This section reports calculated values of the maximum shift of a host atom and defect formation energy for 18 point defects in crystals that contain rhodium. All calculations were carried out in UPET at the PET-MAD-S 1.6 level.

```
crystal,crystal structure,defect,max. shift of a host atom (Å),defect formation energy (eV)
Al6Cu5Rh,Pmmm,"Rh-on-Cu antisite (next to 8 Al, 5 Cu and 1 Rh), cell of 24 atoms",0.054,-2.10
Al2CuRh,P4/mmm,"Rh-on-Cu antisite, cell of 32 atoms",0.064,-1.94
RhMo,R-3m,"Rh-on-Mo antisite, −1% biaxial strain in the (0001) plane, cell of 32 atoms",0.015,-0.56
HfRh3,Cu3Au type,"H interstitial, cell of 33 atoms",0.016,-0.44
MgRh,CsCl type,"B interstitial, cell of 33 atoms",0.535,0.21
Pt2Rh,CdI2 type,"Pt vacancy, +1.5% biaxial strain in the (0001) plane, cell of 26 atoms",0.098,1.22
Cu6PtRh,P-6m2,"Cu vacancy (site 2 of 2), cell of 23 atoms",0.055,1.27
RhTe2,Pa-3,"Te vacancy, cell of 23 atoms",0.284,1.38
RhTe,NiAs type,"Rh-on-Te antisite, cell of 32 atoms",0.070,1.68
Rh3W,P6_3/mmc,"W vacancy, +1% biaxial strain in the (0001) plane, cell of 23 atoms",0.041,1.74
RhIr3,I4/mmm,"Rh vacancy, cell of 31 atoms",0.025,1.84
Rh2P,antifluorite,"Rh vacancy, cell of 23 atoms",0.059,1.85
BaRh2As2,I4/mmm,"Ba vacancy, cell of 24 atoms",0.156,2.65
Rh3Mo,P6_3/mmc,"Mo vacancy, cell of 23 atoms",0.032,2.68
PtRh5B6,R32,"B interstitial, cell of 25 atoms",0.102,2.70
Al2RhRu,Pm,"Rh vacancy (site 1 of 3), cell of 23 atoms",0.048,2.75
Al3CoRhRu,Amm2,"Al vacancy (next to 6 Al, 2 Co, 2 Rh and 4 Ru), cell of 23 atoms",0.045,4.23
Rh,fcc,"Rh interstitial, cell of 28 atoms",0.366,7.41
```

No clear relation between defect formation energy and maximum shift of a host atom can be seen in this table. Among the entries, the B interstitial in MgRh has the largest maximum shift of a host atom, at 0.535 Å, and the Rh-on-Mo antisite in RhMo has the smallest maximum shift of a host atom, at 0.015 Å. The defect energies are given for neutral defects, with atoms exchanged with the pure elements.